This table reports calculated shear modulus, elastic constant C11, maximum zone-centre phonon frequency without LO shift and elastic constant C44 for 6 crystals that contain copper. All values come from PBEsol calculations performed in the unnamed code.

```
crystal                shear modulus (GPa)  C11 (GPa)  max. phonon at Γ, no LO shift (cm⁻¹)  C44 (GPa)
InCuSn (half-Heusler)                25.11        113                                148.39      22.15
SrCu2SiS4 (I-42m)                    21.72        118                                514.58      25.99
CaCu2 (I4/mmm)                       27.32         85                                217.72      29.35
BaAl3Cu (I4mm)                       36.57        115                                278.49      51.17
Ga3CuP2S2 (P-4m2)                    43.88        157                                382.99      56.35
Be2GaCuS4 (I-42m)                    49.57        136                                561.22      65.95
```

In the majority of cases, the crystals of higher maximum zone-centre phonon frequency without LO shift are also those of higher elastic constant C11. An exception is SrCu2SiS4. Its maximum zone-centre phonon frequency without LO shift (514.58 cm⁻¹) is higher than that of Ga3CuP2S2 (382.99 cm⁻¹), yet its elastic constant C11, 118 GPa, is lower than the 157 GPa of Ga3CuP2S2. Among the crystals in the table, Be2GaCuS4 has the highest maximum zone-centre phonon frequency without LO shift, at 561.22 cm⁻¹, and InCuSn has the lowest maximum zone-centre phonon frequency without LO shift, at 148.39 cm⁻¹. Of the crystals in the table, 3 contain sulfur. Their maximum zone-centre phonon frequency without LO shift averages 486.26 cm⁻¹, against 214.87 cm⁻¹ for the others.